Computed effective hole mass and mean nearest-neighbour distance of selected single layers

The table lists the effective hole mass and mean nearest-neighbour distance of 9 single layers, calculated with PBE in CP2K 2026.2.

\begin{tabular}{lrr}
\hline
crystal & hole mass (mₑ) & mean nearest-neighbour distance (Å) \\
\hline
ZrHfS4 & 0.26 & 2.55 \\
Bi4Sb2Se9 & 0.80 & 2.89 \\
HfSe2 & 0.18 & 2.69 \\
Bi4Sb2S9 & 1.23 & 2.76 \\
GaBCO & 0.40 & 1.77 \\
ZrSe2 & 0.18 & 2.73 \\
Sn3Se5S & 0.40 & 2.70 \\
ReMoS4 & 1.04 & 2.39 \\
WO2 & 0.83 & 2.04 \\
\hline
\end{tabular}

The 4 crystals that contain selenium have a mean effective hole mass of 0.39 mₑ, against 0.75 mₑ for the remainder. Mean nearest-neighbour distance varies independently of effective hole mass across the listed crystals, as far as the table shows.